# Surface energy and mean nearest-neighbour distance for a set of films that contain zirconium

For 11 films that contain zirconium, the surface energy and mean nearest-neighbour distance were calculated with MACE at the MACE-MPA-0 level and are given in the table.

```
crystal          crystal structure    film  surface energy (J/m²)  mean nearest-neighbour distance (Å)
ZrO(10-10)                   P-62m   7.6 Å                    0.9                                2.211
LiZrNbCu(010)                 Pmm2   6.5 Å                    1.2                                2.663
ZrP2(010)                     Pnma   7.0 Å                    1.3                                2.469
ZrCuSiP(100)                P4/nmm   3.6 Å                    1.4                                2.404
Zr6CN5(010)                   Cmmm   6.9 Å                    1.5                                2.272
ZrMo2N3(010)                Cmc2_1  22.5 Å                    1.5                                2.171
ZrCoSb(110)           half-Heusler   8.6 Å                    1.5                                2.554
ZrNi(001)                     Cmcm   4.1 Å                    1.8                                2.520
ZrTiC2(010)                   Pmmn   6.8 Å                    2.1                                2.212
ZrIr2MoSi2(100)             Pmn2_1   7.6 Å                    2.5                                2.471
ZrHf2C3(10-10)               P-3m1   5.7 Å                    3.6                                2.130
```

The largest mean nearest-neighbour distance in the table is that of LiZrNbCu(010), 2.663 Å, and the smallest is that of ZrHf2C3(10-10), 2.130 Å. No clear relation between the surface energy and the mean nearest-neighbour distance can be seen in this table.